Calculations with PET-MAD-S 1.6, carried out in UPET 0.3.1, give the elastic constant C33, elastic constant C44 and volume per atom of the 11 crystals that contain sodium listed below.

| crystal | structure | C33 (GPa) | C44 (GPa) | volume per atom (Å³) |
|---|---|---|---|---|
| Na2TiMoO6 | P4/mmm | 353 | 73.2 | 11.5 |
| Na2TiWO6 | P4/mmm | 342 | 70.6 | 11.5 |
| NaInH4 | R-3m | 58 | 28.6 | 11.2 |
| NaSnP | P6_3mc | 49 | 24.0 | 25.2 |
| NaSbTeSe | R3m | 44 | 16.2 | 28.9 |
| KNaGa3 | I4/mmm | 43 | 13.9 | 25.3 |
| Na2HCl | R-3m | 43 | 15.0 | 18.5 |
| Na2VNO6 | R32 | 34 | 2.2 | 13.4 |
| NaSnSb | P6_3mc | 30 | 14.4 | 31.3 |
| Rb2Na2PBr | P4mm | 26 | 7.2 | 32.8 |
| Cs2Na2PBr | P4mm | 25 | 6.6 | 35.1 |

The elastic constant C44 spans from 2.2 GPa for Na2VNO6 up to 73.2 GPa for Na2TiMoO6. In most cases, a crystal with a higher elastic constant C44 also has a higher elastic constant C33. Rb2Na2PBr and Na2VNO6 run against this tendency: the elastic constant C44 of Rb2Na2PBr is higher (7.2 GPa against 2.2 GPa), yet its elastic constant C33 is lower (26 GPa against 34 GPa). A mean elastic constant C44 of 48.7 GPa is found for the 3 crystals that contain oxygen, compared with 15.7 GPa for the others.